Shear modulus and bulk modulus of crystals of space group Pnma

The shear modulus and bulk modulus of 7 crystals of space group Pnma fill the table below. None of these numbers is measured. VASP computes them all with r2SCAN.

| crystal | shear modulus (GPa) | bulk modulus (GPa) |
|---|---|---|
| MgH2 | 28.4 | 65 |
| CaH2 | 35.3 | 49 |
| TlAgSe | 13.2 | 45 |
| BaH2 | 18.2 | 32 |
| SrH2 | 26.7 | 40 |
| Sc2O3 | 86.5 | 191 |
| PdGe | 53.2 | 140 |

Crystals with a higher bulk modulus mostly have a higher shear modulus as well. The trend does not hold for MgH2 and CaH2. The bulk modulus of MgH2 (65 GPa) exceeds that of CaH2 (49 GPa), while the shear modulus of MgH2 (28.4 GPa) is lower than the 35.3 GPa of CaH2. The highest bulk modulus belongs to Sc2O3 (191 GPa) and the lowest to BaH2 (32 GPa).